Calculations with VASP 6.6.1 at the SCAN level supply the Fermi velocities of the 10 crystals that contain platinum assembled in the table. Before these calculations, all structures were relaxed using PBE. Only the mean atomic mass is independent of the calculations, being determined by the formula alone.

| crystal | mean Fermi velocity (×10⁵ m/s) | mean atomic mass (u) |
|---|---|---|
| MgPtO2 (R-3m) | 2.486 | 62.8 |
| Fe2PtRu (P4/mmm) | 2.598 | 102.0 |
| Mn3Pt (Cu3Au type) | 2.983 | 90.0 |
| Fe3Pt (Cu3Au type) | 3.084 | 90.7 |
| Co2PtRh (R-3m) | 3.572 | 104.0 |
| TiPdPt2 (P4mm) | 4.903 | 136.1 |
| Fe2PdPt (P4/mmm) | 4.918 | 103.3 |
| CoCuPt2 (Pmmm) | 4.946 | 128.2 |
| AlAgPtIr (P4mm) | 4.957 | 130.5 |
| PtRu2 (Immm) | 5.194 | 132.4 |

In most of these crystals a higher Fermi velocity is matched by a higher mean atomic mass, although this holds as a tendency rather than a rule. A counterexample is provided by CoCuPt2, whose Fermi velocity is higher than that of TiPdPt2 (4.946 ×10⁵ m/s against 4.903 ×10⁵ m/s) while its mean atomic mass is lower (128.2 u against 136.1 u). A similar Fermi velocity does not guarantee a similar mean atomic mass: TiPdPt2 and Fe2PdPt, with 4.903 ×10⁵ m/s and 4.918 ×10⁵ m/s, have mean atomic masses of 136.1 u and 103.3 u.